This table holds density, mean nearest-neighbour distance, shear modulus and bulk modulus for 17 crystals of two elements. The calculations used r2SCAN+D3(BJ) as implemented in GPAW.

| crystal | structure | density (g/cm³) | mean nearest-neighbour distance (Å) | shear modulus (GPa) | bulk modulus (GPa) |
|---|---|---|---|---|---|
| Rb2Te | antifluorite | 3.250 | 3.67 | 5.4 | 13.32 |
| CsCl | rock salt | 3.345 | 3.47 | 6.3 | 15.64 |
| Rb2S | antifluorite | 2.941 | 3.34 | 7.7 | 18.59 |
| RbCl | rock salt | 2.859 | 3.27 | 8.8 | 18.53 |
| KCl | rock salt | 2.070 | 3.10 | 11.1 | 21.79 |
| Mg2Pb | antifluorite | 5.454 | 2.94 | 33.1 | 44.66 |
| Mg2Sn | antifluorite | 3.671 | 2.91 | 36.3 | 48.47 |
| Li3Bi | Fm-3m | 5.228 | 2.87 | 26.1 | 31.73 |
| Li2Te | antifluorite | 3.481 | 2.80 | 20.5 | 28.40 |
| Li3Ag | Fm-3m | 3.325 | 2.75 | 8.1 | 28.44 |
| AgCl | rock salt | 5.713 | 2.75 | 8.4 | 55.62 |
| HgI | I4/mmm | 7.620 | 2.71 | 7.4 | 20.18 |
| CuTe | Pmmn | 7.087 | 2.58 | 17.3 | 31.33 |
| PtSe2 | CdI2 type | 9.408 | 2.51 | 31.9 | 47.45 |
| SnBr4 | P-43m | 4.010 | 2.45 | 4.1 | 5.98 |
| NaH | rock salt | 1.491 | 2.37 | 23.5 | 26.24 |
| PCl3 | P6_3 | 2.012 | 2.07 | 3.9 | 8.10 |

- Of all crystals here, AgCl has the highest bulk modulus (55.62 GPa) and SnBr4 the lowest bulk modulus (5.98 GPa).
- The bulk modulus and the shear modulus mostly go together: a higher bulk modulus usually means a higher shear modulus.
- AgCl and NaH break the trend. With 55.62 GPa, the bulk modulus of AgCl is higher than the 26.24 GPa of NaH. The shear modulus of AgCl is lower, though: 8.4 GPa against 23.5 GPa.
- Going down the group gives a steady fall in bulk modulus: KCl 21.79 GPa, RbCl 18.53 GPa, CsCl 15.64 GPa.